For 9 crystals that contain iron, the table gives the maximum atomic spin moment and density of states near the Fermi level as calculated with r2SCAN using the unnamed plane-wave code.

```
crystal    structure  max. spin moment of an atom (μB)  DOS within 0.2 eV of the Fermi level (states/eV per atom)
TaFePb2O6     P4/mmm                             3.881                                                        0.1
SrLuFe2O5     P4/mmm                             3.635                                                        0.2
FeCoB2        Pmn2_1                             1.864                                                        0.4
FeNi            Pmma                             3.031                                                        0.5
FeO        rock salt                             3.515                                                        0.6
Fe4C3O          R-3m                             1.925                                                        0.6
Fe2Co3Ni3       Fmmm                             3.023                                                        0.6
Fe4Ni3          C2/m                             3.002                                                        0.7
Mn2FeCo        F-43m                             3.708                                                        0.8
```

Across these crystals, the density of states near the Fermi level gives no clear guide to the maximum atomic spin moment. At 3.881 μB, the maximum atomic spin moment of TaFePb2O6 is the largest in the table. That of FeCoB2, at 1.864 μB, is the smallest.